Effective electron mass and band gap in a set of crystals that contain titanium

This entry holds the effective electron mass and band gap of 10 crystals that contain titanium, as calculated with r2SCAN in VASP. Before these calculations, all structures were relaxed with PBE. The mean atomic mass is fixed by the formula and is not an output of the calculations.

| crystal | structure | electron mass (mₑ) | band gap (eV) | mean atomic mass (u) |
|---|---|---|---|---|
| BaTiAl2O6 | P4/mmm | 1.0 | 0.55 | 34 |
| Ti2SN2 | Cmc2_1 | 0.9 | 1.51 | 31 |
| HfTiO4 | R-3m | 1.2 | 1.84 | 48 |
| ZrTiGe2O6 | Pmm2 | 0.4 | 1.94 | 38 |
| Hf4TiSiGeSnO16 | Pmmm | 1.6 | 2.10 | 52 |
| BaCaTi2O6 | P4/mmm | 0.6 | 2.16 | 37 |
| Ba2SrTi3O9 | Amm2 | 0.8 | 2.61 | 43 |
| CaZrTiPbO6 | F-43m | 0.7 | 2.92 | 48 |
| Mg2TiSnO6 | P4mm | 0.6 | 2.99 | 31 |
| Mg2TiSiO6 | R3 | 2.3 | 3.83 | 22 |

Band gap and effective electron mass do not appear to be connected in any clear way here. The largest effective electron mass in the table belongs to Mg2TiSiO6 (2.3 mₑ), the smallest to ZrTiGe2O6 (0.4 mₑ).